## Sheets that contain selenium: minimum direct gap, electron affinity and ionisation energy

This screening covers 8 sheets that contain selenium. For each crystal, the minimum direct gap, electron affinity and ionisation energy were computed at the rSCAN level using VASP 6.6.1. Before these calculations, all structures had been relaxed with PBE+D3(BJ).

```
crystal,form,minimum direct gap (eV),electron affinity (eV),ionisation energy (eV)
MoSe2,4 layers,1.58,4.21,5.172
Sb2Se3,2 layers,1.10,4.22,5.181
BiSbTe2Se,single layer,1.29,4.32,5.314
WSe2,single layer,1.77,3.55,5.323
Bi2Te2Se,"parallel, Te over Te",1.08,4.46,5.404
InSe,3 layers,1.22,4.60,5.793
HfSe2,2 layers,1.73,5.09,5.821
Sn2Se3S,single layer,1.14,5.29,6.332
```

Of all crystals listed, Sn2Se3S has the highest ionisation energy (6.332 eV). MoSe2 has the lowest ionisation energy (5.172 eV). The ionisation energy generally increases with the electron affinity. This holds for most, though not necessarily all, of the crystals. The trend does not hold for Sb2Se3 and WSe2. Sb2Se3 has a larger electron affinity than WSe2 (4.22 eV and 3.55 eV). Its ionisation energy of 5.181 eV is still lower than the 5.323 eV of WSe2.